Table of band gaps for crystals that contain gallium

For 10 crystals that contain gallium, band gaps were computed at the PBEsol level with ABINIT 10.8.3, as listed below. Mean atomic mass needs no calculation. The formula fixes it.

```
crystal        structure  band gap (eV)  mean atomic mass (u)
ScGaAsP             P3m1            1.0                  55.1
GaAgTeO              R3m            0.0                  80.3
Ga3InN             Pm-3m            0.0                  67.6
YGaInN3             C2/m            0.6                  52.6
GaAlN2            Pmn2_1            2.9                  31.2
Y3AlGaIn3N8         C222            0.7                  51.2
Ga3InP4            P-4m2            1.3                  56.0
ScGaAs2             R-3m            0.0                  66.1
Al2GaInSbAsP2         Cm            0.0                  62.1
ScGaO3              P3m1            2.7                  32.5
```

As a rule, the entries with larger band gaps show lower mean atomic masses. Ga3InP4 and YGaInN3 go against this: Ga3InP4 has the larger band gap (1.3 eV against 0.6 eV), yet its mean atomic mass is higher, 56.0 u against 52.6 u.